Using PBE in VASP, the ionisation energy, electron affinity and minimum direct gap were calculated for 7 films with (11-20) faces that contain selenium, and the results are tabulated below.

| crystal | crystal structure | film | ionisation energy (eV) | electron affinity (eV) | minimum direct gap (eV) |
|---|---|---|---|---|---|
| Li2Ga2TeSe3(11-20) | – | 8 Å, Te at the surface | 5.656 | 4.41 | 1.242 |
| MgCd4Se5(11-20) | R3m | 8.7 Å | 5.824 | 4.28 | 1.545 |
| Mg3HgSeS3(11-20) | P3m1 | 10.3 Å | 5.869 | 4.03 | 1.847 |
| MgZnSe2(11-20) | R3m | 8.3 Å | 5.976 | 3.75 | 2.228 |
| Cd5Te4Se(11-20) | R3m | 4.6 Å | 5.479 | 3.57 | 1.913 |
| Mg4Te3Se(11-20) | P3m1 | 4.5 Å | 6.007 | 3.08 | 2.986 |
| NaLaSeO(11-20) | R3m | 8.0 Å | 4.632 | 2.28 | 2.350 |

Where the electron affinity is larger, the minimum direct gap is mostly smaller. Compare MgZnSe2(11-20) with Cd5Te4Se(11-20): the electron affinity is 3.75 eV against 3.57 eV, so larger for MgZnSe2(11-20), while the minimum direct gap of MgZnSe2(11-20) is larger, 2.228 eV against 1.913 eV. Mg4Te3Se(11-20) has the largest minimum direct gap (2.986 eV), while Li2Ga2TeSe3(11-20) has the smallest minimum direct gap (1.242 eV).